## Point defects in crystals that contain nitrogen: distance to the site's neighbours and change in volume per atom

Here the distance to the site's neighbours and change in volume per atom of 9 point defects in crystals that contain nitrogen are shown. Each value was calculated in SevenNet, with SevenNet-l3i5 as the method.

```
crystal  crystal structure                                                               defect  mean distance to neighbours (Å)  change in volume (%)
ScInN2                R-3m                                            C-doped, cell of 28 atoms                           2.2997                   0.3
InN               wurtzite                                           Ge-doped, cell of 36 atoms                           2.4905                   3.8
Ta2VN3                 P-6                  8.33% Nb, −2.25% biaxial strain in the (0001) plane                           2.1544                   0.1
Si3N4                I-43d                                                              6.25% C                           1.7998                   1.2
ScN            zinc blende                                                             12.5% Mg                           2.1553                  -0.9
RuMoN2            P6_3/mmc                                                             12.5% Sn                           2.2208                   1.2
Sc3InN4             P4/mmm                                            O-doped, cell of 32 atoms                           2.3309                   0.0
ZrN                   Immm                        25% Hf, +3% biaxial strain in the (110) plane                           2.2990                  -0.9
TaN              NiAs type  F-doped, −1.5% biaxial strain in the (0001) plane, cell of 36 atoms                           2.2955                   0.8
```

In this table, change in volume per atom and distance to the site's neighbours are not related in any clear way. A mean distance to the site's neighbours of 2.3737 Å is found for the 3 crystals that contain indium, and one of 2.1541 Å for all the others. The smallest distance to the site's neighbours in this set, 1.7998 Å, belongs to Si3N4 with 6.25% C, and the largest distance to the site's neighbours, 2.4905 Å, belongs to Ge-doped InN.